**Calculated density and maximum zone-centre phonon frequency without LO shift of crystals of three elements**

We calculate the density and maximum zone-centre phonon frequency without LO shift of 11 crystals of three elements with rVV10, using the unnamed plane-wave code, and collect the results in the table below. The mean atomic mass is not a calculated result. It follows from the formula.

```
crystal	structure	density (g/cm³)	mean atomic mass (u)	max. phonon at Γ, no LO shift (cm⁻¹)
HgSnSe2	P-6m2	5.553	119.3	171.97
In2GeTe4	R3m	6.104	116.1	174.54
ZrSn3Te8	P-3m1	6.194	122.3	176.06
GePbSe3	P3m1	6.558	103.3	197.05
GeSnSe2	Pmc2_1	5.384	87.3	202.15
MoSnTe4	P-6m2	6.795	120.8	259.00
WSnS4	P-6m2	5.742	71.8	387.28
GeSnO2	Pmn2_1	4.962	55.8	610.06
SiGeO4	I4_1/a	4.016	27.5	832.62
MnBN2	P-6m2	3.075	23.4	1094.16
AgNO2	Imm2	4.685	38.5	1233.36
```

Crystals with a higher mean atomic mass mostly have a higher density as well. One departure is seen for HgSnSe2, whose mean atomic mass of 119.3 u is higher than the 103.3 u of GePbSe3, while its density of 5.553 g/cm³ is lower than the 6.558 g/cm³ of GePbSe3. Although HgSnSe2 has the heavier atoms, it has the lower density. Its volume per atom of 35.7 Å³, against 26.2 Å³ for GePbSe3, more than makes up for the extra mass. A mean density of 6.364 g/cm³ holds for the 3 crystals that contain tellurium, against 4.997 g/cm³ for the remaining ones.